Calculated density and volume per atom of crystals of two elements

Calculated values (LDA, Quantum ESPRESSO 7.5) of the density and volume per atom for 10 crystals of two elements follow. No calculation lies behind the mean atomic mass. The formula fixes it. Calculations with LDA usually underestimate volumes slightly. The densities are therefore slightly too high.

| crystal | density (g/cm³) | volume per atom (Å³) | mean atomic mass (u) |
|---|---|---|---|
| TiB2 (P6/mmm) | 4.695 | 8.192 | 23.16 |
| Ti2O3 (R-3c) | 4.804 | 9.935 | 28.75 |
| GeC (zinc blende) | 6.048 | 11.620 | 42.32 |
| CrP (rock salt) | 5.338 | 12.905 | 41.48 |
| NiAs2 (Pa-3) | 7.581 | 15.226 | 69.51 |
| LiAg7 (Fm-3m) | 10.033 | 15.765 | 95.25 |
| Si7C (P-43m) | 2.579 | 16.790 | 26.08 |
| Al2Mo (P4/mmm) | 4.532 | 18.308 | 49.97 |
| TaSe2 (R-3m) | 8.968 | 20.916 | 112.96 |
| ZnTe (NiAs type) | 7.240 | 22.130 | 96.49 |

Volume per atom and mean atomic mass tend to rise together in this table. Si7C goes against this: its volume per atom is larger than that of GeC (16.790 Å³ against 11.620 Å³), yet its mean atomic mass is lower (26.08 u against 42.32 u). Likewise, Al2Mo and LiAg7 do not follow the trend. Of the two, Al2Mo has the larger volume per atom (18.308 Å³ against 15.765 Å³), while its mean atomic mass, 49.97 u, is lower than the 95.25 u of LiAg7. Of all entries, ZnTe has the largest volume per atom, at 22.130 Å³, and TiB2 the smallest, at 8.192 Å³.